Using Quantum ESPRESSO 7.5 at the vdW-DF3-opt1 level, we obtained the volume per atom, minimum direct gap, effective hole mass and density of 6 crystals of three elements, as listed below.

```json
[
  {"crystal": "Cs2PtCl6 (Fm-3m)", "volume per atom (Å³)": 28.058, "minimum direct gap (eV)": 1.732, "hole mass (mₑ)": 3.121, "density (g/cm³)": 4.4},
  {"crystal": "TiAl2Ru (F-43m)", "volume per atom (Å³)": 14.224, "minimum direct gap (eV)": 0.441, "hole mass (mₑ)": 0.591, "density (g/cm³)": 5.9},
  {"crystal": "MgZrN2 (P3m1)", "volume per atom (Å³)": 12.619, "minimum direct gap (eV)": 2.929, "hole mass (mₑ)": 0.558, "density (g/cm³)": 4.7},
  {"crystal": "ZrZnN2 (P3m1)", "volume per atom (Å³)": 12.173, "minimum direct gap (eV)": 2.643, "hole mass (mₑ)": 0.460, "density (g/cm³)": 6.3},
  {"crystal": "ZrCdN2 (P3m1)", "volume per atom (Å³)": 13.800, "minimum direct gap (eV)": 1.258, "hole mass (mₑ)": 0.415, "density (g/cm³)": 7.0},
  {"crystal": "Al3GaOs2 (C2)", "volume per atom (Å³)": 14.022, "minimum direct gap (eV)": 0.903, "hole mass (mₑ)": 0.184, "density (g/cm³)": 10.5}
]
```

The effective hole mass ranges from 0.184 mₑ for Al3GaOs2 to 3.121 mₑ for Cs2PtCl6. With few exceptions, the effective hole mass is smaller where the density is higher. Exceptions do occur. TiAl2Ru has a higher density than MgZrN2 (5.9 g/cm³ against 4.7 g/cm³), yet its effective hole mass is larger (0.591 mₑ against 0.558 mₑ).